**Minimum direct gap and volume per atom for a set of crystals that contain hydrogen**

Below you will find 9 crystals that contain hydrogen, together with their minimum direct gap and volume per atom. These numbers were calculated using the unnamed code and r2SCAN+D3(BJ). Bear in mind that the mean atomic mass needs no calculation of this kind, since it comes straight from the formula.

```
crystal               minimum direct gap (eV)  mean atomic mass (u)  volume per atom (Å³)
HC4BrN (P-1)                              1.6                  20.4                 13.50
H4SeCN2 (P2_1/c)                          4.3                  15.4                 12.52
HgH14C14N2Cl2O (P-1)                      2.2                  14.6                 10.90
HC4NCl (P-1)                              1.7                  14.1                 12.51
H4CSN2 (Pnma)                             3.7                   9.5                 10.45
LiH3CO3 (Pna2_1)                          5.9                   8.7                  9.21
H4CN2O (P2_1/c)                           5.3                   7.5                  8.63
H5C7 (P2_1)                               3.0                   7.4                  9.41
H16C11O2 (P-1)                            3.1                   6.2                  7.97
```

There is a tendency here: the larger the volume per atom, the higher the mean atomic mass. It does not hold for every pair. Not every pair follows this. The mean atomic mass of HC4NCl (14.1 u) is lower than that of HgH14C14N2Cl2O (14.6 u), even though HC4NCl has a larger volume per atom, 12.51 Å³ against 10.90 Å³. Of the crystals in the table, HC4BrN has the largest volume per atom, at 13.50 Å³, and H16C11O2 has the smallest, at 7.97 Å³.